Crystals of space group Fddd: mean nearest-neighbour distance and lattice parameter c

We calculated mean nearest-neighbour distance and lattice parameter c for 7 crystals of space group Fddd with TM, running VASP. The values follow. Mean atomic mass needs no calculation and is derived from the formula.

| crystal | mean nearest-neighbour distance (Å) | mean atomic mass (u) | c (Å) |
|---|---|---|---|
| TiSi2 | 2.522 | 35 | 8.5083 |
| Ti | 2.771 | 48 | 9.4060 |
| V | 2.465 | 51 | 8.8644 |
| Al2Ru | 2.568 | 52 | 8.7751 |
| WSi2 | 2.578 | 80 | 8.9070 |
| Nb | 2.751 | 93 | 9.8241 |
| Mo | 2.644 | 96 | 8.9127 |

The largest lattice parameter c is that of Nb, at 9.8241 Å, and the smallest is that of TiSi2, at 8.5083 Å. Where the lattice parameter c is larger, the mean nearest-neighbour distance is mostly larger too. The tendency fails for V and TiSi2: lattice parameter c 8.8644 Å against 8.5083 Å, mean nearest-neighbour distance 2.465 Å against 2.522 Å. The crystal with the larger lattice parameter c, V, has the smaller mean nearest-neighbour distance.